Here we compare volume per atom, band gap and density of states near the Fermi level for 9 crystals of two elements. The values come from calculations with rVV10, run in the unnamed plane-wave code. Mean atomic mass needs no calculation. The formula alone gives it.

\begin{tabular}{lrrrrr}
\hline
crystal & structure & mean atomic mass (u) & volume per atom (Å³) & band gap (eV) & DOS within 0.2 eV of the Fermi level (states/eV per atom) \\
\hline
Sn3Te4 & R-3m & 124 & 34.15 & 0.00 & 0.3 \\
Ti3Te4 & R-3m & 93 & 26.53 & 0.00 & 0.9 \\
Te2C & CdI2 type & 89 & 22.22 & 0.00 & 0.7 \\
WS2 & P6\_3mc & 83 & 18.51 & 0.00 & 0.4 \\
MoS2 & P6\_3mc & 53 & 18.31 & 0.00 & 0.4 \\
MnGa4 & Im-3m & 67 & 17.92 & 0.00 & 0.4 \\
VS2 & P6\_3mc & 38 & 17.86 & 0.00 & 0.6 \\
FeCo & CsCl type & 57 & 11.64 & 0.00 & 0.8 \\
W2N3 & P6\_3/mmc & 82 & 11.52 & 0.00 & 0.4 \\
\hline
\end{tabular}

There is a tendency here. Crystals with a larger volume per atom mostly show a higher mean atomic mass too. One exception is MoS2 compared with W2N3. The volume per atom of MoS2 is larger (18.31 Å³ against 11.52 Å³). Its mean atomic mass, 53 u, is still lower than the 82 u of W2N3. At the top of the range is Sn3Te4, with the largest volume per atom: 34.15 Å³. At the bottom is W2N3, with 11.52 Å³. A mean volume per atom of 27.63 Å³ holds for the 3 crystals that contain tellurium. The remaining crystals average 15.96 Å³.